Table of change in volume per atom and density of states near the Fermi level for point defects in crystals that contain gallium

Each of the 7 point defects in crystals that contain gallium in the table was calculated with PBE in GPAW, and the columns give the change in volume per atom and density of states near the Fermi level that came out.

| crystal | crystal structure | defect | change in volume (%) | DOS within 0.4 eV of the Fermi level (states/eV per atom) |
|---|---|---|---|---|
| AlGa5In2 | Fmmm | 20% Hg | 4.1 | 0.40 |
| Ti2GaC | P6_3/mmc | 25% Pb | 3.5 | 0.40 |
| YGa5Co | P4/mmm | Fe-doped, cell of 28 atoms | 0.1 | 0.36 |
| AlGa | Aem2 | Pb-doped, cell of 32 atoms | 0.5 | 0.28 |
| GaAu | Pnma | 12.5% Pt | -1.8 | 0.27 |
| SrGa2H2 | P-3m1 | Ta-doped, cell of 40 atoms | -1.6 | 0.17 |
| Ga3Sb2As | P3m1 | 12.5% Ge | -1.9 | 0.14 |

There is a tendency in the table: a higher density of states near the Fermi level mostly comes with a larger change in volume per atom. Compare Fe-doped YGa5Co with Pb-doped AlGa. Although Fe-doped YGa5Co has a higher density of states near the Fermi level (0.36 states/eV per atom versus 0.28 states/eV per atom), its change in volume per atom is smaller (0.1 % versus 0.5 %). The largest change in volume per atom belongs to AlGa5In2 with 20% Hg (4.1 %), the smallest change in volume per atom to Ga3Sb2As with 12.5% Ge (-1.9 %).